Computed product of resistivity and mean free path, volume per atom and Drude plasma energy across crystals of three elements

Here we present product of resistivity and mean free path, volume per atom and Drude plasma energy for 6 crystals of three elements, all calculated with PBEsol in GPAW.

```
crystal                resistivity × mean free path (×10⁻¹⁶ Ω m²)  volume per atom (Å³)  Drude plasma energy (eV)
InCuAu (half-Heusler)                                        8.40                19.647                     8.236
NaZnGe (P4/nmm)                                             16.97                19.885                     4.962
Li2AlAg (F-43m)                                              8.85                15.239                     7.609
NbWMo2 (P2/m)                                                8.48                15.864                     7.336
AlCo2W (P4/mmm)                                             12.48                11.992                     4.702
TiTaGe2 (P4/mmm)                                             9.22                15.900                     5.562
```

Here the volume per atom and the Drude plasma energy appear largely unrelated. The volume per atom is largest for NaZnGe (19.885 Å³) and smallest for AlCo2W (11.992 Å³).